# Distance to the site's neighbours, gap between filled and empty levels and substitution energy of iron-doped crystals

For 14 iron-doped crystals, the distance to the site's neighbours, gap between filled and empty levels and substitution energy were calculated with r2SCAN. The calculations were run in the unnamed plane-wave code, and the results are collected in the table.

| crystal | crystal structure | defect | mean distance to neighbours (Å) | gap between filled and empty levels (eV) | substitution energy (eV) |
|---|---|---|---|---|---|
| GaIn3Te4 | I-42m | Fe-doped, cell of 32 atoms | 2.63 | 0.09 | 1.146 |
| BaSi2 | Pnma | Fe-doped, cell of 48 atoms | 2.44 | 0.46 | 2.679 |
| AlIn3N4 | P-43m | Fe-doped, cell of 32 atoms | 1.99 | 0.37 | 3.252 |
| WO3 | P4/ncc | Fe-doped, cell of 32 atoms | 1.81 | 0.00 | 7.878 |
| Ge | P6_3/mmc | Fe-doped, cell of 48 atoms | 2.30 | 0.50 | 2.300 |
| SiC | P6_3mc | Fe-doped, cell of 32 atoms | 1.90 | 0.78 | 3.806 |
| Ta2O5 | Cmmm | Fe-doped, cell of 28 atoms | 1.87 | 0.55 | 8.515 |
| In2Si2O7 | C2/m | Fe-doped, cell of 44 atoms | 1.80 | 0.97 | 6.227 |
| GaCuSe2 | I-42d | Fe-doped, cell of 32 atoms | 2.41 | 0.22 | 0.990 |
| Co3IrSi4 | R3 | Fe-doped, cell of 32 atoms | 2.53 | 0.00 | 0.655 |
| BaHfSO2 | P4mm | Fe-doped, cell of 40 atoms | 1.93 | 0.67 | 7.621 |
| MnAl2O4 | spinel | Fe-doped, cell of 56 atoms | 1.98 | 0.00 | 1.756 |
| Al2Ru | Fddd | Fe-doped, cell of 48 atoms | 2.61 | 0.16 | 1.896 |
| InGaZnO4 | R3m | Fe-doped, cell of 49 atoms | 1.96 | 1.34 | 1.240 |

Among the listed crystals, the substitution energy is highest for Fe-doped Ta2O5, at 8.515 eV, and lowest for Fe-doped Co3IrSi4, at 0.655 eV. In general, the distance to the site's neighbours is smaller where the substitution energy is higher.

Fe-doped BaSi2 and Fe-doped InGaZnO4 go against this. Although the substitution energy of Fe-doped BaSi2 (2.679 eV) is higher than that of Fe-doped InGaZnO4 (1.240 eV), a larger distance to the site's neighbours is obtained for Fe-doped BaSi2: 2.44 Å against 1.96 Å. Averaged over the 6 crystals that contain oxygen, the substitution energy is 5.540 eV. For the remaining crystals, the average is 2.091 eV. The energies listed are for neutral defects. Atoms removed or added are exchanged with the pure elements.